Computed mean nearest-neighbour distance and density of crystals that contain nickel

For 9 crystals that contain nickel, we calculated the mean nearest-neighbour distance and density with PBE in VASP, and the results are collected below. The mean atomic mass was worked out from the formula of each crystal, not from the calculations.

```
crystal     structure  mean nearest-neighbour distance (Å)  density (g/cm³)  mean atomic mass (u)
FeCoNiPt          R3m                                 2.53            12.10                 92.14
FeCoNi2          Pmm2                                 2.48             8.68                 58.04
Ni6SiGe2          P-6                                 2.37             8.22                 58.39
CoNiAs2          Pnnm                                 2.43             7.86                 66.87
Ni6Si2B         P-62m                                 2.24             7.48                 46.57
Co2NiRuSi4       R-3m                                 2.42             7.08                 48.75
SrNi4PbO6        Cmmm                                 2.00             6.27                 52.13
FeNiRu2Si8        R3m                                 2.36             5.30                 45.11
Al2Ni       CdI2 type                                 2.48             4.49                 37.55
```

The density ranges from 4.49 g/cm³ for Al2Ni up to 12.10 g/cm³ for FeCoNiPt. A higher mean atomic mass tends to go with a higher density, although not in every case. This does not hold for CoNiAs2 and FeCoNi2. The mean atomic mass of CoNiAs2 is higher (66.87 u against 58.04 u), but its density of 7.86 g/cm³ is lower than the 8.68 g/cm³ of FeCoNi2. CoNiAs2 has heavier atoms than FeCoNi2 but is less dense. The reason is the volume per atom, which is 14.12 Å³ for CoNiAs2 and 11.11 Å³ for FeCoNi2. Of the crystals in the table, 4 contain cobalt. Their mean density is 8.93 g/cm³, while that of the others is 6.35 g/cm³.